Crystals that contain niobium: elastic constant C13, maximum zone-centre phonon frequency without LO shift, Poisson's ratio and elastic constant C12

Below are elastic constant C13, maximum zone-centre phonon frequency without LO shift, Poisson's ratio and elastic constant C12 of 7 crystals that contain niobium. None of the values is measured. They were computed in SevenNet 0.13.0 with SevenNet-0.

\begin{tabular}{lrrrrr}
\hline
crystal & structure & C13 (GPa) & max. phonon at Γ, no LO shift (cm⁻¹) & Poisson's ratio & C12 (GPa) \\
\hline
TaNb2Ru3 & P4/mmm & 213.87 & 144.9 & 0.47 & 212.1 \\
NbCo2Ru & P4/mmm & 194.07 & 198.8 & 0.38 & 204.6 \\
NbWC & P4/nmm & 214.64 & 607.4 & 0.37 & 255.2 \\
ZrHfNbN3 & P3m1 & 249.33 & 523.0 & 0.37 & 229.8 \\
NbAs & I4\_1md & 107.99 & 216.9 & 0.35 & 160.9 \\
HfNbO4 & I4\_1/amd & 127.72 & 591.4 & 0.35 & 131.7 \\
TiNbC & P3m1 & 102.77 & 558.1 & 0.33 & 114.6 \\
\hline
\end{tabular}

No crystal here exceeds NbWC in elastic constant C12, at 255.2 GPa. None falls below TiNbC, at 114.6 GPa. The trend is positive. A higher elastic constant C13 usually comes with a higher elastic constant C12. ZrHfNbN3 and NbWC form an exception. ZrHfNbN3 has a higher elastic constant C13 (249.33 GPa against 214.64 GPa). Its elastic constant C12 is lower all the same (229.8 GPa against 255.2 GPa).